## The defect formation energy and maximum gap near the Fermi level of point defects in crystals that contain indium from calculation

We calculated the defect formation energy and maximum gap near the Fermi level of 6 point defects in crystals that contain indium with PBE, using Quantum ESPRESSO 7.5, and collected the results in the table below.

| crystal | crystal structure | defect | defect formation energy (eV) | max. gap near the Fermi level (eV) |
|---|---|---|---|---|
| AlInAs2 | P-4m2 | As vacancy, cell of 31 atoms | 3.036 | 0.801 |
| KInBr2 | P-3m1 | In-on-K antisite, cell of 36 atoms | 2.118 | 2.519 |
| Sc6GaIn2N9 | P-31m | N vacancy (site 1 of 3), cell of 35 atoms | 2.060 | 0.672 |
| AlGaInAs3 | Imm2 | Ga-on-In antisite, cell of 30 atoms | -0.248 | 0.252 |
| Al2GaInN4 | P222_1 | Ga-on-Al antisite (site 2 of 2), cell of 32 atoms | 1.836 | 1.716 |
| Al3GaIn2N6 | P3m1 | H interstitial, cell of 37 atoms | 1.523 | 0.513 |

The data showed a general tendency for the maximum gap near the Fermi level to be larger where the defect formation energy was higher. One deviation concerned the As vacancy in AlInAs2 and the In-on-K antisite in KInBr2. Although the As vacancy in AlInAs2 had the higher defect formation energy, with 3.036 eV against 2.118 eV, its maximum gap near the Fermi level (0.801 eV) was smaller than that of the In-on-K antisite in KInBr2 (2.519 eV).